For 9 films that contain oxygen, the electron affinity, ionisation energy and minimum direct gap were calculated with revTPSS in VASP and are given in the table. Structures relaxed beforehand with PBEsol were used.

| crystal | crystal structure | film | electron affinity (eV) | ionisation energy (eV) | minimum direct gap (eV) |
|---|---|---|---|---|---|
| Ba2HfO4(001) | I4/mmm | 6.7 Å | 0.85 | 3.7 | 2.937 |
| HfO2(100) | – | 9 Å, Hf at the surface | 1.60 | 5.0 | 3.474 |
| BaZnSO(100) | Cmcm | 9.8 Å | 2.28 | 4.5 | 2.253 |
| LiAlO2(001) | P4_12_12 | 4.7 Å | 2.36 | 6.1 | 3.704 |
| LiNbO3(11-20) | R3c | 10.3 Å | 3.74 | 6.9 | 3.186 |
| TaNbO5(100) | Pmn2_1 | 3.8 Å | 3.84 | 6.7 | 3.008 |
| SiO2(100) | P4_12_12 | 10.1 Å | 4.51 | 7.1 | 2.569 |
| MgTa2O6(100) | P4_2/mnm | 9.5 Å | 4.62 | 8.1 | 3.452 |
| Hf3Sn2O10(100) | – | 9 Å, Sn at the surface | 4.85 | 5.5 | 0.909 |

Where the electron affinity is larger, the ionisation energy is usually higher too. An exception is Hf3Sn2O10(100): its electron affinity is larger than that of LiNbO3(11-20) (4.85 eV against 3.74 eV), yet its ionisation energy is lower (5.5 eV against 6.9 eV). Among the crystals listed, the electron affinity is largest for Hf3Sn2O10(100) at 4.85 eV and smallest for Ba2HfO4(001) at 0.85 eV.